Listed are 19 films with (10-10) faces together with their ionisation energy and electron affinity. The values were calculated in the unnamed code with r2SCAN.

| crystal | crystal structure | film | ionisation energy (eV) | electron affinity (eV) |
|---|---|---|---|---|
| CdO(10-10) | wurtzite | 9.4 Å | 5.689 | 5.073 |
| MgZn2Cd3O6(10-10) | P31m | 15.2 Å | 5.820 | 4.681 |
| LiAgCl2(10-10) | R-3m | 6.4 Å | 6.204 | 4.418 |
| MgZn3Cd2O6(10-10) | P31m | 10.2 Å | 5.858 | 4.352 |
| Al3In3SbAs3P2(10-10) | P31m | 6.2 Å | 5.506 | 4.298 |
| CsIBr2(10-10) | R-3m | 11.1 Å | 6.109 | 3.979 |
| Al3In3Sb2AsP3(10-10) | P31m | 12.6 Å | 4.872 | 3.906 |
| GaP(10-10) | wurtzite | 13.3 Å | 5.432 | 3.840 |
| Mg3Zn2CdO6(10-10) | P31m | 10.0 Å | 6.057 | 3.813 |
| Al3GaIn2N6(10-10) | – | 9 Å, In at the surface | 5.172 | 3.714 |
| AlAs(10-10) | wurtzite | 10.4 Å | 5.603 | 3.679 |
| SiSn(10-10) | wurtzite | 7.3 Å, H-capped | 4.724 | 3.535 |
| Zn2CdSe3(10-10) | P6_3mc | 3.5 Å | 5.780 | 3.424 |
| MoBiF6(10-10) | R-3 | 4.9 Å | 5.383 | 3.406 |
| Li2SnF6(10-10) | P-31m | 17.5 Å | 9.328 | 2.968 |
| BN(10-10) | wurtzite | 11.0 Å | 6.628 | 2.262 |
| AcN(10-10) | wurtzite | 11.0 Å | 1.877 | 1.596 |
| Li2HCl(10-10) | R-3m | 5.8 Å | 5.877 | 1.307 |
| H4NF(10-10) | P6_3mc | 3.8 Å | 6.968 | 0.513 |

At the upper end of the electron affinity values stands CdO(10-10), with 5.073 eV. At the lower end stands H4NF(10-10), with 0.513 eV. Within this table, the electron affinity and the ionisation energy show no clear relation to each other. A mean electron affinity of 2.021 eV is found for the 4 entries that contain nitrogen, compared with 3.779 eV for the rest of the table.